### Computed lattice parameter a and effective electron mass of crystals of space group Fm-3m that contain oxygen

Below are lattice parameter a and effective electron mass of 20 crystals of space group Fm-3m that contain oxygen, calculated with r2SCAN using the unnamed plane-wave code.

```json
[
  {"crystal": "Ba2SiGeO6", "a (Å)": 7.7031, "electron mass (mₑ)": 0.16},
  {"crystal": "Ba2TiPbO6", "a (Å)": 8.2686, "electron mass (mₑ)": 0.37},
  {"crystal": "KSn2BiO6", "a (Å)": 8.0869, "electron mass (mₑ)": 0.29},
  {"crystal": "TiSnPb2O6", "a (Å)": 8.0110, "electron mass (mₑ)": 0.30},
  {"crystal": "KTi2BiO6", "a (Å)": 7.7829, "electron mass (mₑ)": 0.31},
  {"crystal": "SrCaHf2O6", "a (Å)": 8.2006, "electron mass (mₑ)": 0.51},
  {"crystal": "Sr2ScNbO6", "a (Å)": 8.0936, "electron mass (mₑ)": 0.62},
  {"crystal": "Mg2ZrHfO6", "a (Å)": 8.1361, "electron mass (mₑ)": 0.30},
  {"crystal": "Ca2TiSiO6", "a (Å)": 7.4128, "electron mass (mₑ)": 1.10},
  {"crystal": "SrMgTi2O6", "a (Å)": 7.7185, "electron mass (mₑ)": 0.61},
  {"crystal": "SrCaZr2O6", "a (Å)": 8.2598, "electron mass (mₑ)": 0.52},
  {"crystal": "MgSn2TeO6", "a (Å)": 7.9386, "electron mass (mₑ)": 0.31},
  {"crystal": "CsLiTa2O6", "a (Å)": 8.0559, "electron mass (mₑ)": 0.43},
  {"crystal": "NaLaZr2O6", "a (Å)": 8.2375, "electron mass (mₑ)": 2.81},
  {"crystal": "La2AlBiO6", "a (Å)": 8.1865, "electron mass (mₑ)": 0.87},
  {"crystal": "Sr2SiGeO6", "a (Å)": 7.4570, "electron mass (mₑ)": 0.27},
  {"crystal": "ZrSnPb2O6", "a (Å)": 8.2313, "electron mass (mₑ)": 0.30},
  {"crystal": "HfTiPb2O6", "a (Å)": 8.0603, "electron mass (mₑ)": 0.84},
  {"crystal": "BaCaZr2O6", "a (Å)": 8.3214, "electron mass (mₑ)": 0.52},
  {"crystal": "BaCaHf2O6", "a (Å)": 8.2637, "electron mass (mₑ)": 0.51}
]
```

At the top of the range in effective electron mass stands NaLaZr2O6 with 2.81 mₑ. At the bottom stands Ba2SiGeO6 with 0.16 mₑ. The lattice parameter a and the effective electron mass of these crystals vary independently, as far as the table shows.